## The Poisson's ratio, bulk modulus, mean nearest-neighbour distance and shear modulus of crystals of space group Im-3m

The values in the table are the Poisson's ratio, bulk modulus, mean nearest-neighbour distance and shear modulus of 6 crystals of space group Im-3m, each calculated with LDA in GPAW.

```
crystal   Poisson's ratio  bulk modulus (GPa)  mean nearest-neighbour distance (Å)  shear modulus (GPa)
Nb7Au                0.34                 204                                2.799                 75.2
Se3S                 0.43                  90                                2.712                 13.2
Mg4AuRh3             0.30                 132                                2.672                 60.9
Al4CoOs3             0.29                 248                                2.548                121.7
Al3Ru4Si             0.28                 249                                2.541                128.0
Al4Co3Os             0.24                 221                                2.474                137.6
```

The mean nearest-neighbour distance ranged from 2.474 Å for Al4Co3Os to 2.799 Å for Nb7Au. Crystals with a larger mean nearest-neighbour distance mostly had a higher Poisson's ratio as well. Not every pair followed this tendency. Nb7Au had the larger mean nearest-neighbour distance (2.799 Å against 2.712 Å for Se3S), yet its Poisson's ratio was lower: 0.34 against 0.43.